**Crystals of space group P3m1 that contain iridium: lattice parameter a, density and Drude plasma energy**

The table below lists the lattice parameter a, density and Drude plasma energy of 12 crystals of space group P3m1 that contain iridium. All values were calculated with PBEsol in the unnamed code.

```
crystal,a (Å),density (g/cm³),Drude plasma energy (eV)
TiAgIrRu,2.7391,12.52,4.4
AlCuIrRu,2.7307,11.92,4.8
AlCuIr2,2.7239,14.63,4.9
Al3CuIr,4.1730,7.37,5.1
Ag2RhIr,2.7461,14.04,5.7
Cu2RhIr,2.6471,13.67,5.8
Al2RhIr,2.8072,10.11,5.9
AgIrRuMo,2.7381,13.98,6.1
CuAgIrRu,2.7017,13.81,6.2
AlCuAgIr,2.7850,11.45,6.2
CuPtIrRu,2.6958,16.77,6.3
NiIrRu2,2.6777,14.56,6.7
```

The lattice parameter a and the density tend to move in opposite directions here: a larger lattice parameter a usually comes with a lower density. Compare AlCuIr2 with Cu2RhIr. Although AlCuIr2 has the larger lattice parameter a (2.7239 Å versus 2.6471 Å), its density of 14.63 g/cm³ is higher than the 13.67 g/cm³ of Cu2RhIr. CuPtIrRu has the highest density in the table (16.77 g/cm³), and Al3CuIr the lowest (7.37 g/cm³).